**Point defects in crystals that contain zirconium, computed maximum atomic spin moment and gap between filled and empty levels**

The table holds calculated maximum atomic spin moment and gap between filled and empty levels of 8 point defects in crystals that contain zirconium. Method: r2SCAN. Program: unnamed code.

| crystal | crystal structure | defect | max. spin moment of an atom (μB) | gap between filled and empty levels (eV) |
|---|---|---|---|---|
| ZrGeO4 | P4/nbm | Bi-doped, cell of 24 atoms | 0.14 | 0.23 |
| ZrHfTi2O8 | Cm | Al-doped, cell of 36 atoms | 0.25 | 0.11 |
| Ba4Zr3O10 | I4/mmm | Cs-doped, cell of 34 atoms | 0.36 | 0.00 |
| ZrTi3O8 | Cmmm | Zr vacancy, cell of 47 atoms | 0.40 | 0.00 |
| Ba3ZrSn2O9 | P-3m1 | Sn vacancy, cell of 44 atoms | 0.58 | 0.00 |
| ZrHfO4 | I-4m2 | Zr vacancy, cell of 29 atoms | 0.67 | 0.97 |
| ZrHf2TiO8 | I-4 | Ti vacancy, cell of 47 atoms | 0.75 | 0.84 |
| BaSrZrTiO6 | F-43m | Zr-on-Ba antisite, cell of 40 atoms | 0.90 | 0.00 |

In this table, the gap between filled and empty levels does not follow the maximum atomic spin moment in any clear way. For the 3 crystals that contain hafnium, the gap between filled and empty levels averages 0.64 eV. For the remaining crystals it averages 0.05 eV.